Effective hole mass, effective electron mass and electronic permittivity of crystals of space group C2/m that contain nitrogen

Calculated values of effective hole mass, effective electron mass and electronic permittivity are reported here for 11 crystals of space group C2/m that contain nitrogen. They were obtained with VASP at the PBEsol level.

| crystal | hole mass (mₑ) | electron mass (mₑ) | electronic relative permittivity |
|---|---|---|---|
| K2NaN9 | 2.4 | 1.405 | 2.284 |
| NaN3 | 2.3 | 1.083 | 2.369 |
| CaMgC2N4 | 1.1 | 0.661 | 3.455 |
| Mg2CdC3N6 | 1.0 | 1.047 | 3.825 |
| GaAlN2 | 0.6 | 0.318 | 6.420 |
| ScGa2In3N6 | 0.6 | 0.142 | 9.732 |
| YAlInN3 | 0.6 | 0.174 | 8.306 |
| Sc2Al2InN5 | 0.6 | 0.552 | 7.884 |
| ScAlInN3 | 0.6 | 0.248 | 8.151 |
| ScAl2In3N6 | 0.5 | 0.196 | 8.071 |
| YAl2GaN4 | 0.4 | 0.438 | 7.676 |

Across the table, the electronic permittivity is highest for ScGa2In3N6 (9.732) and lowest for K2NaN9 (2.284). In most cases, a crystal whose effective electron mass is larger has an electronic permittivity that is lower. The trend does not hold for Sc2Al2InN5 and GaAlN2. The effective electron mass is larger for Sc2Al2InN5 (0.552 mₑ) than for GaAlN2 (0.318 mₑ), but the electronic permittivity of Sc2Al2InN5, 7.884, is higher than the 6.420 of GaAlN2. A mean electronic permittivity of 8.429 is found for the 5 crystals that contain indium, and a mean of 4.338 for all others.